## Zirconium-doped crystals that contain oxygen compared by maximum gap near the Fermi level, distance to the site's neighbours and change in volume per atom

For 8 zirconium-doped crystals that contain oxygen, the table gives maximum gap near the Fermi level, distance to the site's neighbours and change in volume per atom. The values come from HSE06 calculations that I run in the unnamed code.

```
crystal	crystal structure	defect	max. gap near the Fermi level (eV)	mean distance to neighbours (Å)	change in volume (%)
TiZnO3	R3c	Zr-doped, cell of 40 atoms	4.70	2.0175	1.860
MgTi2O5	Cmcm	Zr-doped, cell of 48 atoms	4.61	2.0745	1.507
In2Si2O7	C2/m	Zr-doped, cell of 44 atoms	4.56	2.1059	1.232
CaTa4O11	P6_322	Zr-doped, cell of 32 atoms	2.96	2.0797	2.291
TaBiO4	P-1	Zr-doped, cell of 24 atoms	2.86	2.1009	-0.815
Nb2O5	C2/c	Zr-doped, cell of 28 atoms	2.28	2.0957	2.754
HfNb3O6	R-3	Zr-doped, cell of 40 atoms	2.01	2.0987	0.109
Ca2VO3	C2/m	Zr-doped, cell of 48 atoms	1.13	2.2856	1.024
```

Zr-doped TiZnO3 has the smallest distance to the site's neighbours, 2.0175 Å, and Zr-doped Ca2VO3 the largest, 2.2856 Å. As a rule, though not a strict one, a crystal with a larger distance to the site's neighbours has a smaller maximum gap near the Fermi level. Zr-doped In2Si2O7 and Zr-doped Nb2O5 go against this: Zr-doped In2Si2O7 has the larger distance to the site's neighbours (2.1059 Å against 2.0957 Å), yet its maximum gap near the Fermi level is larger, 4.56 eV against 2.28 eV. Zr-doped In2Si2O7 and Zr-doped TaBiO4 have nearly the same distance to the site's neighbours, 2.1059 Å and 2.1009 Å, but their maximum gap near the Fermi level differs clearly: 4.56 eV against 2.86 eV.